The following bulk modulus, Poisson's ratio and Young's modulus of 12 crystals that contain bismuth were calculated with MACE 0.3.16 at the MACE-MPA-0 level.

| crystal | bulk modulus (GPa) | Poisson's ratio | Young's modulus (GPa) |
|---|---|---|---|
| GaBiO4 (P3_121) | 24.08 | 0.405 | 14 |
| PtBi2 (I4/mmm) | 42.42 | 0.406 | 24 |
| AuPdSnBi (P3m1) | 75.88 | 0.388 | 51 |
| CeCu2BiSe2O2 (P4mm) | 64.94 | 0.325 | 68 |
| YBi (rock salt) | 51.66 | 0.254 | 76 |
| MnSnBi (Fmmm) | 52.43 | 0.246 | 80 |
| ErBi2ClO4 (P4/mmm) | 69.26 | 0.306 | 80 |
| LuBi2ClO4 (P4/mmm) | 68.59 | 0.304 | 81 |
| DyPtBi (half-Heusler) | 93.04 | 0.330 | 95 |
| Ba2TaBiO6 (C2/m) | 129.24 | 0.359 | 110 |
| TiCoBi (half-Heusler) | 149.84 | 0.326 | 157 |
| Ba2ScBiO6 (Fm-3m) | 116.41 | 0.238 | 183 |

As a rule, though not strictly, Young's moduli and bulk moduli rise together in this table. Compare MnSnBi with AuPdSnBi: the Young's modulus is 80 GPa against 51 GPa, while the bulk modulus is 52.43 GPa against 75.88 GPa, so the bulk modulus of MnSnBi is lower despite its higher Young's modulus. The Young's modulus ranges from 14 GPa for GaBiO4 to 183 GPa for Ba2ScBiO6.

These results do not tell whether each crystal can be prepared, and some of the structures exist only on paper.